This table collects calculated elastic constant C33 and Young's modulus for 18 crystals of space group P-3m1. All values come from PET-OMAD-S calculations carried out in UPET.

```json
[
  {"crystal": "Nb4W5", "C33 (GPa)": 320, "Young's modulus (GPa)": 203.54},
  {"crystal": "YAl2Si2", "C33 (GPa)": 122, "Young's modulus (GPa)": 97.44},
  {"crystal": "TaMoC2", "C33 (GPa)": 691, "Young's modulus (GPa)": 504.91},
  {"crystal": "Cu3Pt2", "C33 (GPa)": 327, "Young's modulus (GPa)": 59.87},
  {"crystal": "ZrTa2N3", "C33 (GPa)": 353, "Young's modulus (GPa)": 295.83},
  {"crystal": "Ti3Mo3P4C2", "C33 (GPa)": 426, "Young's modulus (GPa)": 300.44},
  {"crystal": "HfMo2N3", "C33 (GPa)": 410, "Young's modulus (GPa)": 308.34},
  {"crystal": "Mg2SnS3", "C33 (GPa)": 126, "Young's modulus (GPa)": 103.36},
  {"crystal": "Zr2VN3", "C33 (GPa)": 366, "Young's modulus (GPa)": 314.34},
  {"crystal": "Y3Si2Cl", "C33 (GPa)": 97, "Young's modulus (GPa)": 86.14},
  {"crystal": "HfMoC2", "C33 (GPa)": 548, "Young's modulus (GPa)": 381.59},
  {"crystal": "Sc3Si2Cl", "C33 (GPa)": 106, "Young's modulus (GPa)": 78.50},
  {"crystal": "Ti2VC2N", "C33 (GPa)": 482, "Young's modulus (GPa)": 446.82},
  {"crystal": "ZrTiMo4N6", "C33 (GPa)": 675, "Young's modulus (GPa)": 497.92},
  {"crystal": "ScInN2", "C33 (GPa)": 357, "Young's modulus (GPa)": 291.79},
  {"crystal": "CaAl2Si2", "C33 (GPa)": 75, "Young's modulus (GPa)": 88.29},
  {"crystal": "SiGe", "C33 (GPa)": 165, "Young's modulus (GPa)": 116.17},
  {"crystal": "Ca2MgTe3", "C33 (GPa)": 72, "Young's modulus (GPa)": 66.96}
]
```

A higher elastic constant C33 generally goes with a higher Young's modulus in this table, with some exceptions. The tendency does not hold for Cu3Pt2 and YAl2Si2. With an elastic constant C33 of 327 GPa, Cu3Pt2 exceeds YAl2Si2 (122 GPa), while its Young's modulus of 59.87 GPa is lower than the 97.44 GPa of YAl2Si2. A further exception is found in Ti3Mo3P4C2 and Zr2VN3. Although the elastic constant C33 of Ti3Mo3P4C2 is higher, at 426 GPa compared with 366 GPa, its Young's modulus (300.44 GPa) is lower than that of Zr2VN3 (314.34 GPa). No crystal in the table exceeds the Young's modulus of TaMoC2, which is 504.91 GPa, and none falls below that of Cu3Pt2, which is 59.87 GPa. The 5 crystals that contain molybdenum have a mean Young's modulus of 398.64 GPa, against 173.00 GPa for the others.